**Table of minimum direct gap and ionisation energy for films with (100) faces that contain tin**

For 17 films with (100) faces that contain tin, the minimum direct gap and ionisation energy were calculated with r2SCAN in GPAW 26.7.0 and are given in the table.

| crystal | crystal structure | film | minimum direct gap (eV) | ionisation energy (eV) |
|---|---|---|---|---|
| Ge2Sn(100) | C2/m | 18.9 Å, H-capped | 0.2 | 4.352 |
| Si2GeSnC2(100) | I-4m2 | 3.5 Å | 0.5 | 4.083 |
| ZnSn2O3(100) | C2/m | 4.4 Å | 1.0 | 4.749 |
| Si3Sn(100) | C2/m | 13.2 Å, H-capped | 1.1 | 4.778 |
| SnPb2Te2Se(100) | Imm2 | 4.4 Å | 1.1 | 4.553 |
| SnPb2Se3(100) | I4/mmm | 8.6 Å | 1.1 | 4.726 |
| SnPbTeSe(100) | P4/nmm | 4.4 Å | 1.5 | 4.800 |
| Si2Sn(100) | I-4m2 | 4.1 Å, H-capped | 1.6 | 4.949 |
| SiSn(100) | Imm2 | 6.3 Å, H-capped | 1.6 | 4.791 |
| HfSnO4(100) | Cmmm | 10.2 Å | 1.8 | 7.544 |
| GeSn(100) | Pmna | 4.3 Å, H-capped | 2.0 | 5.056 |
| GeSnO4(100) | I-4m2 | 5.8 Å | 2.1 | 6.601 |
| SnO2(100) | rutile | 12.1 Å | 2.2 | 8.431 |
| Cd2Sn3O8(100) | C2/m | 10.6 Å | 2.3 | 6.558 |
| SnSiO4(100) | P-42_1m | 9.1 Å | 2.7 | 7.705 |
| Sr2TiSnO6(100) | P4/mbm | 11.3 Å | 3.0 | 6.530 |
| Sr2HfSnO6(100) | I4/m | 5.7 Å | 3.7 | 5.627 |

The highest ionisation energy in the table belongs to SnO2(100), at 8.431 eV, and the lowest to Si2GeSnC2(100), at 4.083 eV. As a tendency, the minimum direct gap increases with the ionisation energy. The tendency does not hold for HfSnO4(100) and Sr2HfSnO6(100). Although HfSnO4(100) has a higher ionisation energy, 7.544 eV against 5.627 eV, its minimum direct gap of 1.8 eV is smaller than the 3.7 eV of Sr2HfSnO6(100). The tendency likewise fails for SnO2(100) and Sr2TiSnO6(100). With 8.431 eV, SnO2(100) exceeds Sr2TiSnO6(100) (6.530 eV) in ionisation energy, yet the minimum direct gap of SnO2(100) (2.2 eV) is smaller than that of Sr2TiSnO6(100) (3.0 eV). Averaged over the 8 crystals that contain oxygen, the ionisation energy is 6.718 eV. The remaining crystals average 4.676 eV.